Volume per atom and density across crystals of space group P3m1

The table below collects the volume per atom and density for 7 crystals of space group P3m1, computed with PBE in the unnamed code. One column doesn't come from the calculations at all. The mean atomic mass follows directly from each formula.

```json
[
  {"crystal": "MgO", "volume per atom (Å³)": 12.2, "density (g/cm³)": 2.736, "mean atomic mass (u)": 20.15},
  {"crystal": "MgGe2N3", "volume per atom (Å³)": 12.8, "density (g/cm³)": 4.568, "mean atomic mass (u)": 35.26},
  {"crystal": "Cd2HgS3", "volume per atom (Å³)": 26.3, "density (g/cm³)": 5.488, "mean atomic mass (u)": 86.93},
  {"crystal": "Cd2HgSe3", "volume per atom (Å³)": 30.1, "density (g/cm³)": 6.100, "mean atomic mass (u)": 110.39},
  {"crystal": "HfMoTe6", "volume per atom (Å³)": 31.1, "density (g/cm³)": 6.941, "mean atomic mass (u)": 130.00},
  {"crystal": "Cd2HgTe3", "volume per atom (Å³)": 36.4, "density (g/cm³)": 6.140, "mean atomic mass (u)": 134.70},
  {"crystal": "SiBi2Te5", "volume per atom (Å³)": 31.2, "density (g/cm³)": 7.219, "mean atomic mass (u)": 135.51}
]
```

Nothing in the table has a density above that of SiBi2Te5, 7.219 g/cm³, or below that of MgO, 2.736 g/cm³. There's a trend here: go to a higher mean atomic mass and the density tends to be higher too.

One exception is Cd2HgTe3 against HfMoTe6: Cd2HgTe3 has the higher mean atomic mass (134.70 u against 130.00 u), yet its density is lower, 6.140 g/cm³ against 6.941 g/cm³. Even with heavier atoms, Cd2HgTe3 comes out less dense than HfMoTe6. Its atoms take up more room (36.4 Å³ against 31.1 Å³), and with density being mean atomic mass over volume per atom, that is what does it. For Cd2HgS3 5.488 g/cm³, Cd2HgSe3 6.100 g/cm³, Cd2HgTe3 6.140 g/cm³, where one element steps down a group, the density increases from each crystal to the next. On average, the 3 crystals that contain tellurium come to a density of 6.767 g/cm³, while the remaining crystals average 4.723 g/cm³.